Results for crystals that contain cobalt, net spin moment per atom and density of states near the Fermi level

The table below lists the net spin moment per atom and density of states near the Fermi level of 17 crystals that contain cobalt, all calculated with WC in FLEUR. Before these calculations, all structures had been relaxed with PBE.

```
crystal       structure  net moment per atom (μB)  DOS within 0.2 eV of the Fermi level (states/eV per atom)
GdCo5            P6/mmm                     2.339                                                       1.67
Fe2Co              Fmmm                     2.272                                                       0.71
MnCo          CsCl type                     2.017                                                       0.89
Fe2CoPt             R3m                     1.858                                                       0.90
MnCoPd2            Pmmm                     1.583                                                       0.84
MnCoNiPt           P4mm                     1.225                                                       1.45
MnCoCuPb          F-43m                     1.107                                                       0.88
Mn2GaTlCo4         R-3m                     1.086                                                       0.76
Co5Cu3             Pmm2                     1.006                                                       0.95
CoNiCuPt           P4mm                     0.603                                                       1.02
FeCoNi2B2          Fmm2                     0.505                                                       0.93
MnCoO2             R-3m                     0.500                                                       0.96
CoCu3             Fm-3m                     0.360                                                       1.48
InCoAu2Bi          P3m1                     0.346                                                       1.01
Co2SiGe          P4/mmm                     0.232                                                       0.56
ZrCo2       cubic Laves                     0.000                                                       1.31
NbCo6W            P-6m2                     0.000                                                       1.00
```

GdCo5 has the highest density of states near the Fermi level in the table at 1.67 states/eV per atom, while Co2SiGe has the lowest at 0.56 states/eV per atom. Sorting by density of states near the Fermi level tells little about the net spin moment per atom here, as the two do not appear to be related.